### Calculated distance to the site's neighbours and change in volume per atom for point defects in crystals that contain nickel

The following table contains calculated values: the distance to the site's neighbours and change in volume per atom of 19 point defects in crystals that contain nickel, obtained with SevenNet-l3i5 in SevenNet.

| crystal | crystal structure | defect | mean distance to neighbours (Å) | change in volume (%) |
|---|---|---|---|---|
| CoNiO2 | R-3m | H-doped, cell of 28 atoms | 2.0711 | -0.99 |
| TiNiO3 | R-3 | F-doped, cell of 40 atoms | 2.1714 | 0.23 |
| BaNiS2 | P4/nmm | 12.5% Fe | 2.3027 | 0.47 |
| Co3NiSi8 | Cmmm | 3.12% Ge | 2.3654 | 0.49 |
| CoNi3Si2 | Pmc2_1 | Ge-doped, cell of 24 atoms | 2.4495 | 1.17 |
| CoNi3Si2Ge2 | Pm | 25% Ga | 2.4519 | 0.33 |
| Ni2MoSi3 | R3m | Sb-doped, cell of 24 atoms | 2.4564 | 3.03 |
| Fe2Ni | CdI2 type | Mo-doped, cell of 27 atoms | 2.4936 | -0.46 |
| NiRuSi4 | Cmmm | Ir-doped, +3% biaxial strain in the (110) plane, cell of 24 atoms | 2.4972 | 0.06 |
| FeNi3 | Cmmm | 4.17% Cu | 2.5186 | 0.89 |
| Ti3Ni13 | P-6m2 | Co-doped, cell of 48 atoms | 2.5188 | -0.09 |
| MnFeNi2 | P4/mmm | 25% Co | 2.5207 | -1.20 |
| HfNi2 | cubic Laves | Pd-doped, cell of 24 atoms | 2.5284 | 1.66 |
| NiCu8Pt3 | Pmmm | 12.5% Co | 2.5745 | -0.96 |
| Zn3Ni3Ge2 | Pmm2 | 12.5% Si | 2.5975 | 0.08 |
| ZrNi3 | P6_3/mmc | 16.7% Hf | 2.6675 | -0.35 |
| Al2CoNi | Cmmm | Zn-doped, +0.5% biaxial strain in the (001) plane, cell of 32 atoms | 2.6975 | 1.10 |
| YAlNi | P-62m | Li-doped, cell of 27 atoms | 2.9143 | 1.95 |
| NiAg2Sn | P4/nmm | 12.5% Cd | 2.9632 | 1.13 |

The change in volume per atom ranges from -1.20 % for MnFeNi2 with 25% Co to 3.03 % for Sb-doped Ni2MoSi3. The distance to the site's neighbours does not follow the change in volume per atom in any evident way here.